# Density of states near the Fermi level and formation energy of crystals that contain carbon

The table lists the density of states near the Fermi level and formation energy of 8 crystals that contain carbon, calculated with PBEsol in Quantum ESPRESSO 7.5. No calculation is involved in the mean atomic mass, which follows from the composition given by the formula.

```json
[
  {"crystal": "Tl4C3 (R-3m)", "DOS within 0.2 eV of the Fermi level (states/eV per atom)": 0.185, "mean atomic mass (u)": 122, "formation energy (eV/atom)": 1.5647},
  {"crystal": "Sn2C (antifluorite)", "DOS within 0.2 eV of the Fermi level (states/eV per atom)": 0.283, "mean atomic mass (u)": 83, "formation energy (eV/atom)": 1.3329},
  {"crystal": "Si3GeSn2C4 (R3m)", "DOS within 0.2 eV of the Fermi level (states/eV per atom)": 0.106, "mean atomic mass (u)": 44, "formation energy (eV/atom)": 0.4178},
  {"crystal": "VMoC (I-4m2)", "DOS within 0.2 eV of the Fermi level (states/eV per atom)": 0.700, "mean atomic mass (u)": 53, "formation energy (eV/atom)": -0.2610},
  {"crystal": "TiAlMoC (P-3m1)", "DOS within 0.2 eV of the Fermi level (states/eV per atom)": 0.304, "mean atomic mass (u)": 46, "formation energy (eV/atom)": -0.5208},
  {"crystal": "HfTi5C2N2 (C2)", "DOS within 0.2 eV of the Fermi level (states/eV per atom)": 0.747, "mean atomic mass (u)": 47, "formation energy (eV/atom)": -1.1837},
  {"crystal": "Zr4TiC2N3 (I4/mmm)", "DOS within 0.2 eV of the Fermi level (states/eV per atom)": 0.305, "mean atomic mass (u)": 48, "formation energy (eV/atom)": -1.5394},
  {"crystal": "Hf2Ti2CN3 (R3m)", "DOS within 0.2 eV of the Fermi level (states/eV per atom)": 0.344, "mean atomic mass (u)": 63, "formation energy (eV/atom)": -1.7081}
]
```

- Tl4C3 has the highest formation energy in the table (1.5647 eV/atom). The lowest formation energy is found for Hf2Ti2CN3 (-1.7081 eV/atom).
- With some exceptions, the crystals with higher densities of states near the Fermi level are those with lower formation energies.
- The tendency does not hold for VMoC and Zr4TiC2N3. The density of states near the Fermi level of VMoC, 0.700 states/eV per atom, is higher than that of Zr4TiC2N3, 0.305 states/eV per atom, but its formation energy, -0.2610 eV/atom, is higher than the -1.5394 eV/atom of Zr4TiC2N3.
- Averaged over the 4 crystals that contain titanium, the formation energy is -1.2380 eV/atom, compared with 0.7636 eV/atom for the rest.